### Electron affinity and ionisation energy of films with (110) faces

With HSEsol in VASP 6.6.1, the electron affinity and ionisation energy were calculated for 9 films with (110) faces. The results are listed in the table. For the structures, an earlier relaxation with PBEsol was used.

\begin{tabular}{lrrrr}
\hline
crystal & crystal structure & film & electron affinity (eV) & ionisation energy (eV) \\
\hline
K4NiPtH4(110) & P4/mmm & 8.5 Å & 1.94 & 2.95 \\
ScAlN2(110) & P4/mmm & 6.4 Å & 1.95 & 4.31 \\
SrTe(110) & rock salt & 9.4 Å & 2.38 & 4.78 \\
PbS(110) & rock salt & 12.5 Å & 3.42 & 4.95 \\
PbSe(110) & rock salt & 8.6 Å & 3.53 & 5.12 \\
TlCuSe2(110) & I-42d & 8.3 Å & 4.75 & 5.48 \\
Hg2TeSe(110) & Pmc2\_1 & 7.8 Å & 4.37 & 5.59 \\
AgBr(110) & – & 14 Å, Ag at the surface & 4.36 & 6.27 \\
TiO2(110) & I4\_1/amd & 6.7 Å & 3.89 & 7.57 \\
\hline
\end{tabular}

Of all entries, the electron affinity of TlCuSe2(110) is largest (4.75 eV). That of K4NiPtH4(110) is smallest (1.94 eV). The electron affinity and the ionisation energy tend to rise together. A larger electron affinity is mostly found with a higher ionisation energy. One exception is TlCuSe2(110) compared with TiO2(110): TlCuSe2(110) has the larger electron affinity of the two (4.75 eV against 3.89 eV), yet its ionisation energy is lower (5.48 eV against 7.57 eV). Of these crystals, 3 contain selenium. Their mean electron affinity is 4.22 eV. For the others, it is 2.99 eV.